## Table of mean nearest-neighbour distance and density for crystals that contain carbon

Below are calculated mean nearest-neighbour distance and density for 10 crystals that contain carbon. Method: PBEsol, program: GPAW 26.7.0.

```
crystal,structure,mean nearest-neighbour distance (Å),density (g/cm³)
Si2C,Cm,1.9087,2.899
Si3C2,Cm,1.8169,3.072
Ge12SnC3,Pm,2.1720,5.615
TaSi3SnC3,P3m1,1.9986,6.340
ScRh6C2S2,Pm,2.0974,8.609
Ta4GeC3,P-43m,2.1447,10.832
ZrTaWC3,P-3m1,2.2158,12.178
ZrTa5C6,P2/m,2.2235,13.180
Ta3NbC2,C2/m,2.1784,13.358
Ta2WC3,Cmcm,2.1965,15.024
```

The highest density belongs to Ta2WC3 (15.024 g/cm³), the lowest to Si2C (2.899 g/cm³). There is a rough trend. A higher density usually comes with a larger mean nearest-neighbour distance. This does not hold for ScRh6C2S2 and Ge12SnC3, though: the density of ScRh6C2S2 is higher (8.609 g/cm³ compared with 5.615 g/cm³), yet its mean nearest-neighbour distance is smaller than that of Ge12SnC3 (2.0974 Å compared with 2.1720 Å). Mean density: 4.104 g/cm³ for the 3 crystals that contain silicon, 11.257 g/cm³ for all others.